Calculated lattice parameter a and density of crystals with the zinc-blende structure

For 6 crystals with the zinc-blende structure, we report the lattice parameter a and density as obtained from calculations with RPBE, run in the unnamed plane-wave code. The mean atomic mass listed here follows from the formula and is therefore independent of the calculations.

```
crystal,a (Å),mean atomic mass (u),density (g/cm³)
HgTe,6.758,164.09,7.063
SnS,6.610,75.38,3.468
ZnSe,5.808,72.18,4.894
BeTe,5.716,68.31,4.858
ZnS,5.512,48.72,3.865
SiC,4.402,20.05,3.123
```

The lattice parameter a is largest for HgTe, with 6.758 Å, and smallest for SiC, with 4.402 Å. Ranking the crystals by mean atomic mass gives exactly the same order as ranking them by lattice parameter a, with no exceptions. With RPBE, calculated volumes are usually a little larger than the measured values, so the densities come out slightly low.